The table lists the gap between filled and empty levels and maximum shift of a host atom of 18 point defects in crystals that contain silicon, calculated with PBEsol in VASP.

```
crystal        crystal structure                                                     defect  gap between filled and empty levels (eV)  max. shift of a host atom (Å)
BaHg2Si2Se7                   Pc          Se-on-Si antisite (site 2 of 2), cell of 24 atoms                                      0.83                           0.96
Si5Ge6Sn                    Pmm2                 Si vacancy (site 1 of 3), cell of 23 atoms                                      0.00                           0.76
SiO2                        C2/c                           O interstitial, cell of 37 atoms                                      4.38                           0.65
Si                           R-3                           H interstitial, cell of 33 atoms                                      0.00                           0.50
Hf4Si2GeSnO16              P-4m2                  O vacancy (site 2 of 4), cell of 23 atoms                                      2.18                           0.49
SiGeO4                        P1                 Si vacancy (site 2 of 2), cell of 23 atoms                                      1.07                           0.43
ZrSi3GeSnN8                  R3m  N vacancy (next to 1 Ge, 2 Si and 1 Zr), cell of 27 atoms                                      0.08                           0.37
SiSn                        R-3m       Sn vacancy (next to 3 Si and 1 Sn), cell of 31 atoms                                      0.00                           0.35
ScInSi2O7                     C2                  O vacancy (site 3 of 4), cell of 32 atoms                                      3.05                           0.34
Hf3Si3N8                      C2                  N vacancy (site 4 of 4), cell of 27 atoms                                      0.00                           0.30
SiPbC2                      P3m1          Pb-on-Si antisite (site 1 of 2), cell of 32 atoms                                      0.39                           0.30
W2MoSi6                     C222  Si vacancy (next to 1 Mo, 5 Si and 4 W), cell of 35 atoms                                      0.00                           0.19
Si3Ge3N8                      Pm                  N vacancy (site 3 of 8), cell of 27 atoms                                      0.00                           0.15
Mg4SiGeO8                   P3m1          Si-on-Mg antisite (site 2 of 2), cell of 28 atoms                                      0.82                           0.13
MgSiO3                      C2/m        O vacancy (next to 1 Mg and 2 Si), cell of 29 atoms                                      2.39                           0.10
Si2GeN4                    I-42d                        Si-on-Ge antisite, cell of 28 atoms                                      3.28                           0.09
HfSiC2                       R3m                           F interstitial, cell of 29 atoms                                      0.00                           0.09
SiC                          R3m                  C vacancy (site 3 of 5), cell of 39 atoms                                      0.22                           0.05
```

Sorting by the maximum shift of a host atom did not bring the gap between filled and empty levels into any clear order here. The 3 crystals that contain carbon had a mean maximum shift of a host atom of 0.15 Å. The others had a mean of 0.39 Å.